The table below has 11 crystals of space group I-42m in it. The columns are density, bulk modulus and mean nearest-neighbour distance. None of it is measured. It all comes from MACE-MPA-0 runs in MACE 0.3.16.

| crystal | density (g/cm³) | bulk modulus (GPa) | mean nearest-neighbour distance (Å) |
|---|---|---|---|
| Ta3NbGa4O16 | 6.44 | 172.26 | 1.99 |
| Re3P | 17.49 | 372.26 | 2.40 |
| GaCd2AgS4 | 4.54 | 52.14 | 2.41 |
| BeCdSn2As4 | 5.31 | 57.95 | 2.42 |
| BeCdPb2As4 | 6.46 | 54.49 | 2.44 |
| In2CdGeP4 | 4.49 | 66.59 | 2.45 |
| In2CdGeAs4 | 5.28 | 52.21 | 2.56 |
| In4SbP3 | 4.88 | 59.53 | 2.62 |
| In2CdGeSb4 | 5.44 | 42.36 | 2.75 |
| In2CdGeBi4 | 6.91 | 31.52 | 2.85 |
| La4Mn2FeCoSn4 | 6.80 | 51.51 | 2.89 |

Which crystal has the highest bulk modulus? That's Re3P, at 372.26 GPa. The lowest belongs to In2CdGeBi4, at 31.52 GPa. The mean nearest-neighbour distance and the bulk modulus mostly pull in opposite directions. The crystals with the larger mean nearest-neighbour distance tend to have the lower bulk modulus.

Here's an exception. The mean nearest-neighbour distance of In4SbP3, 2.62 Å, is larger than the 2.41 Å of GaCd2AgS4. Even so, the bulk modulus of In4SbP3 is higher: 59.53 GPa, where GaCd2AgS4 has 52.14 GPa. The mean nearest-neighbour distance of Re3P is 2.40 Å. For GaCd2AgS4 it's 2.41 Å. Almost the same. But the bulk modulus is 372.26 GPa for one and 52.14 GPa for the other.